The following values of mean nearest-neighbour distance and density of states near the Fermi level were obtained from r2SCAN+D3(BJ) calculations in VASP 6.6.1 for 13 single layers that contain sulfur.

| crystal | mean nearest-neighbour distance (Å) | DOS within 0.2 eV of the Fermi level (states/eV per atom) |
|---|---|---|
| HfTaSe2S2 | 2.53 | 0.36 |
| TaSnSe2S2 | 2.52 | 0.38 |
| Nb2PdSe3S3 | 2.44 | 0.15 |
| SnTeS | 2.73 | 0.30 |
| ReWMo2S8 | 2.39 | 0.30 |
| TaWTe2S2 | 2.53 | 0.54 |
| ReWS4 | 2.39 | 0.52 |
| NbMoS4 | 2.42 | 0.45 |
| TaTeS | 2.58 | 0.95 |
| VWMoS6 | 2.37 | 0.38 |
| GaIn2SeS3 | 2.45 | 0.42 |
| TaSnSeS3 | 2.49 | 0.39 |
| NbWTe2S2 | 2.53 | 0.59 |

The density of states near the Fermi level and the mean nearest-neighbour distance show no clear relation in this table. Among the crystals listed, 4 contain tellurium. Their mean density of states near the Fermi level is 0.59 states/eV per atom, compared with 0.37 states/eV per atom for the rest. The density of states near the Fermi level ranges from 0.15 states/eV per atom for Nb2PdSe3S3 to 0.95 states/eV per atom for TaTeS.